Calculated values: linear thermal expansion coefficient at 300 K, maximum zone-centre phonon frequency without LO shift, Grüneisen parameter and lattice parameter c of crystals of space group P4/nmm that contain fluorine

For 11 crystals of space group P4/nmm that contain fluorine, the table gives the linear thermal expansion coefficient at 300 K, maximum zone-centre phonon frequency without LO shift, Grüneisen parameter and lattice parameter c as calculated with PET-OMAD-S in UPET 0.3.1.

```
crystal  linear thermal expansion at 300 K (×10⁻⁶/K)  max. phonon at Γ, no LO shift (cm⁻¹)  Grüneisen parameter at 300 K  c (Å)
PbBrF                                          34.56                                254.08                           2.3   7.56
BaBrF                                          25.08                                254.99                           1.8   7.39
CaAgTeF                                        24.34                                261.89                           2.1   9.52
BaClF                                          23.08                                275.89                           1.8   7.19
BaAgSF                                         20.87                                277.28                           1.8   9.20
PbClF                                          31.66                                280.64                           2.6   7.19
SrBrF                                          24.36                                281.60                           1.6   7.33
SrZnAsF                                        20.78                                285.46                           1.6   9.01
BaCuSF                                         19.02                                287.12                           1.7   8.97
SrClF                                          20.05                                305.45                           1.6   6.91
CaClF                                          22.46                                335.09                           1.7   6.76
```

Of all entries, CaClF has the highest maximum zone-centre phonon frequency without LO shift and PbBrF the lowest maximum zone-centre phonon frequency without LO shift, with 335.09 cm⁻¹ and 254.08 cm⁻¹. As a tendency, a smaller linear thermal expansion coefficient at 300 K is found together with a higher maximum zone-centre phonon frequency without LO shift. PbClF runs against this tendency: its maximum zone-centre phonon frequency without LO shift is higher than that of CaAgTeF (280.64 cm⁻¹ vs. 261.89 cm⁻¹), but its linear thermal expansion coefficient at 300 K is larger (31.66 ×10⁻⁶/K vs. 24.34 ×10⁻⁶/K). Averaged over the 4 crystals that contain chlorine, the maximum zone-centre phonon frequency without LO shift is 299.27 cm⁻¹. The remaining crystals average 271.77 cm⁻¹.